**Calculated electron affinity, band gap and ionisation energy of films with (0001) faces that contain oxygen**

The table lists electron affinity, band gap and ionisation energy for 6 films with (0001) faces that contain oxygen, calculated with revTPSS in VASP. Structure relaxation precedes these calculations and uses PBE.

```
crystal         crystal structure                     film  electron affinity (eV)  band gap (eV)  ionisation energy (eV)
SiO2(0001)                      –    9 Å, O at the surface                   4.591            3.8                     8.4
Si5Se2O8(0001)                  –   9 Å, Se at the surface                   3.926            2.6                     6.6
In2O3(0001)                     –  10 Å, In at the surface                   4.971            1.4                     6.4
Ga2O3(0001)                  R-3c                    4.5 Å                   3.779            2.4                     6.2
Rh2O3(0001)                  R-3c                    7.0 Å                   4.391            0.4                     4.8
YIn3O6(0001)                    –   10 Å, Y at the surface                   1.728            1.9                     3.6
```

The largest band gap belongs to SiO2(0001) (3.8 eV), the smallest to Rh2O3(0001) (0.4 eV). Sorting by band gap roughly sorts by ionisation energy too: the larger the band gap, the higher the ionisation energy, on the whole. Not every pair follows the rule. The band gap of Ga2O3(0001) is larger than that of In2O3(0001), 2.4 eV against 1.4 eV, yet its ionisation energy, 6.2 eV, is lower than that of In2O3(0001), 6.4 eV.